The table below lists the volume per atom, minimum optical phonon frequency, band gap and maximum zone-centre phonon frequency without LO shift of 15 crystals of space group I-42d. All values were calculated with PBEsol in VASP.

```
crystal,volume per atom (Å³),min. optical phonon at Γ (cm⁻¹),band gap (eV),"max. phonon at Γ, no LO shift (cm⁻¹)"
MgCN2,13.8,78.32,4.083,2128
AgPN2,10.9,95.07,1.975,1062
Mg2SiO4,11.0,121.86,4.592,935
MgSiN2,10.6,292.03,3.358,866
MgHfN2,13.9,157.45,2.427,756
MgGeN2,11.8,249.45,2.596,736
CuAsN2,11.1,94.50,0.000,704
BeSiAs2,18.8,114.83,0.897,559
InCuO2,13.7,-53.42,0.000,512
Ga2SbP,23.9,66.64,0.794,353
KInS2,28.3,60.03,1.915,338
CdPbP2,26.5,47.31,0.000,306
CuBiS2,23.6,-29.13,0.000,287
ZrSe2,31.3,47.57,1.413,269
NaGaSe2,26.1,50.39,1.737,254
```

At 31.3 Å³, ZrSe2 tops the table in volume per atom, while MgSiN2 sits at the bottom with 10.6 Å³. By and large, the maximum zone-centre phonon frequency without LO shift and the volume per atom move in opposite directions here: where the maximum zone-centre phonon frequency without LO shift is higher, the volume per atom is usually smaller. The trend does not hold for MgCN2 compared with MgSiN2. Although MgCN2 has the higher maximum zone-centre phonon frequency without LO shift, 2128 cm⁻¹ against 866 cm⁻¹, its volume per atom of 13.8 Å³ is larger than the 10.6 Å³ of MgSiN2. If you separate out the 6 crystals that contain nitrogen, their mean volume per atom comes to 12.0 Å³. The remaining crystals have a mean of 22.6 Å³. The phonon frequencies below follow the usual convention, with imaginary values printed as negative numbers. Their presence means this form of the structure is not stable.